For 14 crystals that contain zinc, the minimum optical phonon frequency, mean nearest-neighbour distance and maximum zone-centre phonon frequency without LO shift were calculated with CHGNet 0.3.0. The calculations were done in the chgnet package. The table shows the results. The mean atomic mass is not a calculated result. It follows directly from the chemical formula.

| crystal | min. optical phonon at Γ (cm⁻¹) | mean nearest-neighbour distance (Å) | max. phonon at Γ, no LO shift (cm⁻¹) | mean atomic mass (u) |
|---|---|---|---|---|
| ZnSnPF (P4/mmm) | -257.1 | 2.37 | 303 | 59 |
| ZnS (NiAs type) | -101.3 | 2.56 | 242 | 49 |
| BaSrZnO3 (Imm2) | -35.2 | 2.25 | 426 | 56 |
| MgZn5Te3Se3 (P3m1) | 11.0 | 2.54 | 249 | 81 |
| ZnHgSeS (R3m) | 33.2 | 2.46 | 226 | 94 |
| MgZn (Pmma) | 36.2 | 2.83 | 204 | 45 |
| Zn4SeS3 (P3m1) | 36.6 | 2.37 | 301 | 55 |
| ZnS (P6_3mc) | 49.9 | 2.36 | 275 | 49 |
| Li2ZnCdP2 (P-4m2) | 56.5 | 2.55 | 305 | 42 |
| MgZnMo2O8 (P2) | 69.3 | 1.89 | 789 | 34 |
| ZnSeO4 (P2/c) | 89.9 | 1.81 | 737 | 35 |
| ZnCdCo4O8 (F-43m) | 92.5 | 1.95 | 624 | 39 |
| Zn2SeS (P-4m2) | 94.5 | 2.40 | 250 | 60 |
| ZnAlGaO4 (R3m) | 99.0 | 1.95 | 650 | 32 |

The table spans values of the maximum zone-centre phonon frequency without LO shift from 204 cm⁻¹ to 789 cm⁻¹. The top value is found for MgZnMo2O8. The bottom value is found for MgZn. In most cases, a larger mean nearest-neighbour distance goes with a lower maximum zone-centre phonon frequency without LO shift. One exception can be seen when Li2ZnCdP2 is compared with ZnS (P6_3mc). Li2ZnCdP2 has the larger mean nearest-neighbour distance, 2.55 Å against 2.36 Å. But its maximum zone-centre phonon frequency without LO shift is higher, 305 cm⁻¹ against 275 cm⁻¹. A negative entry in this table should be read as an imaginary frequency. If a structure has an imaginary frequency, it is not stable in this form.